Calculations with PBEsol in GPAW 26.7.0 gave the distance to the site's neighbours, change in volume per atom and gap between filled and empty levels of 6 point defects in crystals that contain oxygen. The table shows the results.

| crystal | crystal structure | defect | mean distance to neighbours (Å) | change in volume (%) | gap between filled and empty levels (eV) |
|---|---|---|---|---|---|
| SnSiO4 | Cmmm | 12.5% F, +1% biaxial strain in the (001) plane | 1.98 | 4.788 | 0.000 |
| W3MoO12 | P4 | F-doped, cell of 32 atoms | 2.00 | 2.435 | 0.000 |
| WO3 | P2_1/c | 4.17% N | 1.94 | 2.026 | 0.104 |
| ScAlIn2O6 | R3 | Ti-doped, cell of 40 atoms | 2.02 | −0.050 | 0.000 |
| TiO2 | P4_2/mnm | V-doped, cell of 24 atoms | 1.95 | −0.222 | 0.016 |
| ZnGeO3 | R-3 | Si-doped, cell of 40 atoms | 1.82 | −1.057 | 2.491 |

In most cases, a larger distance to the site's neighbours comes with a smaller gap between filled and empty levels.